Density and volume per atom of crystals of space group Pm-3m

For 18 crystals of space group Pm-3m, the table gives the density and volume per atom as PBE calculations in CP2K yield them. Unlike the other columns, the mean atomic mass needs no calculation, since the formula fixes it.

```
crystal,density (g/cm³),mean atomic mass (u),volume per atom (Å³)
Ba3SiO,4.7,91,32.1
Hf3NbC4,11.5,85,12.2
Cr3CuN,7.1,47,10.9
Ti3AlC,4.1,37,14.6
Ba3SrO4,5.5,70,21.4
Sc3GaC,4.0,43,18.0
Sc3BBi,5.7,71,20.6
Te,6.4,128,33.2
Sn4Te3Se,6.0,117,32.1
Sc3InC,4.6,52,18.8
La3InN,6.5,109,27.7
Sc3InN,4.9,53,17.8
Sc3InB,4.2,52,20.6
In,6.4,115,29.9
KNa3F4,2.5,23,15.2
Ca3GeN,3.0,41,22.9
CoRu3Si8,5.5,49,14.7
Ga3InN4,7.2,48,10.9
```

The volume per atom and the mean atomic mass mostly rise together in this table. Compare Ca3GeN with Hf3NbC4: the volume per atom of Ca3GeN, 22.9 Å³, exceeds that of Hf3NbC4, 12.2 Å³, yet the mean atomic mass of Ca3GeN, 41 u, is lower than the 85 u of Hf3NbC4.